The table below lists the minimum direct gap, effective hole mass, effective electron mass and lattice parameter c of 8 crystals of space group R-3m that contain sulfur, calculated with HSE06 in VASP 6.6.1.

\begin{tabular}{lrrrr}
\hline
crystal & minimum direct gap (eV) & hole mass (mₑ) & electron mass (mₑ) & c (Å) \\
\hline
ScInS2 & 2.191 & 0.287 & 0.7 & 22.38 \\
ScAuS2 & 3.125 & 0.421 & 0.6 & 21.84 \\
YCuS2 & 3.708 & 0.558 & 0.7 & 21.20 \\
GaCuS2 & 2.544 & 0.575 & 0.3 & 20.65 \\
GaAuS2 & 2.492 & 0.527 & 0.3 & 21.45 \\
AlCuS2 & 3.403 & 0.636 & 0.4 & 20.56 \\
AlAuS2 & 3.075 & 0.583 & 0.3 & 21.38 \\
ScCuS2 & 3.225 & 0.470 & 0.7 & 21.03 \\
\hline
\end{tabular}

Where lattice parameter c is larger, effective hole mass is usually smaller. One exception: AlAuS2 has the larger lattice parameter c (21.38 Å against 21.03 Å for ScCuS2), yet its effective hole mass (0.583 mₑ) is larger than that of ScCuS2 (0.470 mₑ). Mean lattice parameter c: 20.86 Å for the 4 crystals that contain copper, 21.76 Å for all others. Lattice parameter c ranges from 20.56 Å for AlCuS2 up to 22.38 Å for ScInS2.